### A data brief on point defects in crystals that contain gallium: distance to the site's neighbours and change in volume per atom

For 9 point defects in crystals that contain gallium, the distance to the site's neighbours and change in volume per atom were calculated with PET-MAD-S 1.6, using UPET 0.3.1, and are listed in the table.

```
crystal	crystal structure	defect	mean distance to neighbours (Å)	change in volume (%)
Ga4SbAs3	R3m	Te-doped, cell of 32 atoms	2.71	2.251
AlGa2SbAs2	Imm2	In-doped, cell of 30 atoms	2.64	1.449
Ga3In4AsP6	Cm	12.5% Pb	2.63	1.113
Ga2In2Sb3As	R3m	Si-doped, cell of 32 atoms	2.62	-1.340
Ga2In2AsP3	R3m	Pb-doped, cell of 32 atoms	2.61	1.005
Ga3In3SbAs5	Pm	Si-doped, cell of 24 atoms	2.45	-0.099
Ga2InP3	Cm	25% Mg, −3.6% biaxial strain in the (11-20) plane	2.42	-0.408
AlGa2SbP2	P3m1	Ge-doped, cell of 24 atoms	2.41	0.993
GaInCu2O4	P-3m1	Si-doped, cell of 32 atoms	1.86	-1.392
```

As a rule, the change in volume per atom is larger where the distance to the site's neighbours is larger, though the trend is not strict. Compare Si-doped Ga2In2Sb3As with Ge-doped AlGa2SbP2: the distance to the site's neighbours is 2.62 Å for Si-doped Ga2In2Sb3As and 2.41 Å for Ge-doped AlGa2SbP2, so Si-doped Ga2In2Sb3As has the larger distance to the site's neighbours. Its change in volume per atom, however, is smaller, -1.340 % against 0.993 %. The distance to the site's neighbours of Ga3In4AsP6 with 12.5% Pb, 2.63 Å, is close to the 2.62 Å of Si-doped Ga2In2Sb3As. Their values of the change in volume per atom are well apart, 1.113 % and -1.340 %.